Data set: substitution energy and density of states near the Fermi level of point defects in crystals that contain aluminium

This data set contains 9 point defects in crystals that contain aluminium. For each, GPAW with PBEsol provides the calculated substitution energy and density of states near the Fermi level.

```
crystal     crystal structure                                                                defect  substitution energy (eV)  DOS within 0.4 eV of the Fermi level (states/eV per atom)
Al4Ag3                 I4/mmm                                             B-doped, cell of 35 atoms                     2.022                                                      0.331
Al                   P6_3/mmc     B-doped, +2% biaxial strain in the (0001) plane, cell of 36 atoms                     1.909                                                      0.411
LiAl                 I4_1/amd  Ga-doped, −0.75% biaxial strain in the (001) plane, cell of 32 atoms                     0.659                                                      0.201
AlPt3                  P4/mbm                                            Ni-doped, cell of 32 atoms                     0.228                                                      0.557
Hf3Al2WC2                P3m1                                             B-doped, cell of 32 atoms                     0.211                                                      0.351
AlRe2                  I4/mmm                                            Mn-doped, cell of 27 atoms                     0.182                                                      0.450
SrAl4                  I4/mmm                                            In-doped, cell of 25 atoms                    -0.026                                                      0.292
TaAl5CuMo              P4/mmm                                            Ge-doped, cell of 32 atoms                    -0.139                                                      0.312
TiNbAl2Ru4             P4/mmm                                            Si-doped, cell of 32 atoms                    -0.623                                                      0.554
```

At 0.557 states/eV per atom, the density of states near the Fermi level of Ni-doped AlPt3 is the highest in the table. Ga-doped LiAl sits at the other end with 0.201 states/eV per atom. Knowing the substitution energy of a crystal here tells little about its density of states near the Fermi level.